In this exercise we examine 7 point defects in crystals that contain vanadium. The table reports their change in volume per atom and density of states near the Fermi level, each calculated with r2SCAN+D3(BJ) as implemented in the unnamed code.

```
crystal  crystal structure                      defect  change in volume (%)  DOS within 0.4 eV of the Fermi level (states/eV per atom)
VPt3S8               P-3m1  Rh-doped, cell of 36 atoms                  −2.9                                                       0.34
VMo3Te8                 Pm   P-doped, cell of 24 atoms                  −1.6                                                       0.39
VSe2             CdI2 type   P-doped, cell of 27 atoms                  −1.5                                                       0.51
V                      bcc                    3.12% Ti                   0.7                                                       1.56
V3Pd                 Pm-3n                    8.33% Mo                   1.2                                                       1.23
V2Se                P4/nmm  Te-doped, cell of 24 atoms                   2.6                                                       0.75
VO2               P4_2/mnm   P-doped, cell of 24 atoms                  13.0                                                       0.29
```

No consistent connection between the density of states near the Fermi level and the change in volume per atom can be discerned in these data.